Table of work function and mean nearest-neighbour distance for sheets that contain zirconium

This table gives work function and mean nearest-neighbour distance for 19 sheets that contain zirconium. Calculations done in Quantum ESPRESSO at the PBE level.

```
crystal        work function (eV)  mean nearest-neighbour distance (Å)
ZrSnTe4                      5.27                               2.9273
ZrTe2                        4.88                               2.9163
Zr2HfTiTe8                   4.85                               2.8523
Zr2HfMoTe8                   4.76                               2.8443
ZrHfTe2Se2                   4.95                               2.7655
ZrTeSe                       4.98                               2.7623
ZrSnSe4                      5.94                               2.7151
Zr2HfSn3Se12                 5.94                               2.7086
ZrHfTe2S2                    5.04                               2.6701
Zr2Hf2Te3SeS4                5.05                               2.6500
ZrTi2SnSe8                   5.52                               2.6108
ZrTiSe4                      5.31                               2.6057
ZrTi2Se6                     5.31                               2.5916
ZrVSe4                       5.50                               2.5761
ZrReSe4                      5.33                               2.5667
ZrWSe2S2                     5.71                               2.5228
ZrW2MoSe4S4                  5.62                               2.4755
ZrMoS4                       6.15                               2.4611
ZrWS4                        6.05                               2.4600
```

Mean nearest-neighbour distance and work function tend to move in opposite directions here. There are exceptions. Compare ZrSnSe4 and ZrTi2Se6. ZrSnSe4 has the larger mean nearest-neighbour distance, 2.7151 Å against 2.5916 Å. But its work function is larger, 5.94 eV against 5.31 eV.